Here we compare density of states near the Fermi level and density for 11 crystals of space group P-62m. The values come from calculations with PBE, run in Quantum ESPRESSO 7.5. The mean atomic mass is not a calculated result. It follows from the formula.

| crystal | mean atomic mass (u) | DOS within 0.2 eV of the Fermi level (states/eV per atom) | density (g/cm³) |
|---|---|---|---|
| Ta2NbN3 | 82.8 | 0.0 | 12.6 |
| Hf3P2S3 | 86.7 | 0.1 | 7.4 |
| YAgPb | 134.7 | 0.2 | 8.9 |
| Au6Si2B | 138.8 | 0.3 | 13.4 |
| MnPdAs | 78.8 | 0.4 | 8.1 |
| LaInAu | 150.2 | 0.5 | 9.7 |
| TiFeAs | 59.5 | 0.6 | 7.1 |
| FeNiP | 48.5 | 0.6 | 7.3 |
| MnAuP | 94.3 | 0.8 | 9.5 |
| TiCoGe | 59.8 | 0.8 | 7.2 |
| FePtSb | 124.2 | 1.2 | 12.1 |

Of all the crystals here, Au6Si2B has the highest density. Its value is 13.4 g/cm³. The lowest density is that of TiFeAs, 7.1 g/cm³. Crystals with a higher mean atomic mass mostly have a higher density as well. The trend is not strict. One exception is YAgPb compared with Ta2NbN3. The mean atomic mass of YAgPb is higher (134.7 u against 82.8 u). Its density, 8.9 g/cm³, is still lower than the 12.6 g/cm³ of Ta2NbN3. Why is YAgPb less dense than Ta2NbN3? Its atoms are heavier, but they take up more room. The volume per atom is 25.1 Å³ for YAgPb and 10.9 Å³ for Ta2NbN3. Since density is mass over volume per atom, the larger volume decides it.